For 8 films that contain tin, the electron affinity and ionisation energy were calculated with r2SCAN, using the unnamed plane-wave code. The results are given in the table below. The geometries used here come from a relaxation carried out beforehand with PBE.

| crystal | crystal structure | film | electron affinity (eV) | ionisation energy (eV) |
|---|---|---|---|---|
| Ge2Sn(11-20) | P-3m1 | 4.3 Å, H-capped | 3.347 | 5.105 |
| Ge2Sn2C(010) | Cm | 5.9 Å | 4.030 | 4.506 |
| ZnSnO3(001) | C2/m | 15.3 Å | 5.971 | 8.028 |
| GeSn(110) | zinc blende | 8.8 Å, H-capped | 3.855 | 4.686 |
| Ge4Sn(100) | C2/m | 12.1 Å, H-capped | 3.986 | 4.591 |
| Mg2Zn3SnSe3S3(10-10) | P31m | 12.1 Å | 3.323 | 5.185 |
| ZnSnN2(100) | Pca2_1 | 14.8 Å | 5.070 | 5.152 |
| PtSn3Te8(10-10) | P-3m1 | 3.7 Å | 4.626 | 4.733 |

The largest electron affinity in the table belongs to ZnSnO3(001), at 5.971 eV, and the smallest to Mg2Zn3SnSe3S3(10-10), at 3.323 eV. No clear connection between the electron affinity and the ionisation energy can be seen among these crystals.